Computed maximum shift of a host atom and outward shift of the neighbours for point defects in crystals that contain germanium

Listed below are 7 point defects in crystals that contain germanium with their maximum shift of a host atom and outward shift of the neighbours, each worked out in GPAW with PBEsol.

\begin{tabular}{lrrrr}
\hline
crystal & crystal structure & defect & max. shift of a host atom (Å) & mean outward shift of neighbours (Å) \\
\hline
GeH & – & H vacancy, sheet, cell of 35 atoms & 0.808 & -0.8 \\
Si2Ge & Pm & Si vacancy (site 1 of 8), cell of 23 atoms & 0.491 & -0.1 \\
Si3Ge13 & Cm & Si vacancy (site 1 of 2), cell of 31 atoms & 0.360 & -0.3 \\
Si2GeSnC2 & P3m1 & C-on-Ge antisite, cell of 24 atoms & 0.281 & -0.3 \\
Ge3Te2S & Cm & S-on-Ge antisite (site 3 of 3), cell of 24 atoms & 0.229 & 0.1 \\
Si2GeO6 & C2 & Si-on-Ge antisite, cell of 36 atoms & 0.146 & -0.1 \\
Si5Ge3 & Pmm2 & Ge-on-Si antisite (next to 2 Ge and 2 Si), +1.5\% biaxial strain in the (001) plane, cell of 32 atoms & 0.040 & 0.0 \\
\hline
\end{tabular}

The maximum shift of a host atom ranges from 0.040 Å for the Ge-on-Si antisite in Si5Ge3 up to 0.808 Å for the H vacancy in GeH. If you sort the crystals by maximum shift of a host atom, the outward shift of the neighbours generally falls as you go, if not at every single step. Not all crystals follow this pattern. The maximum shift of a host atom is larger for the Si vacancy in Si2Ge (0.491 Å) than for the C-on-Ge antisite in Si2GeSnC2 (0.281 Å), whereas the outward shift of the neighbours of the Si vacancy in Si2Ge (−0.1 Å) is larger than that of the C-on-Ge antisite in Si2GeSnC2 (−0.3 Å).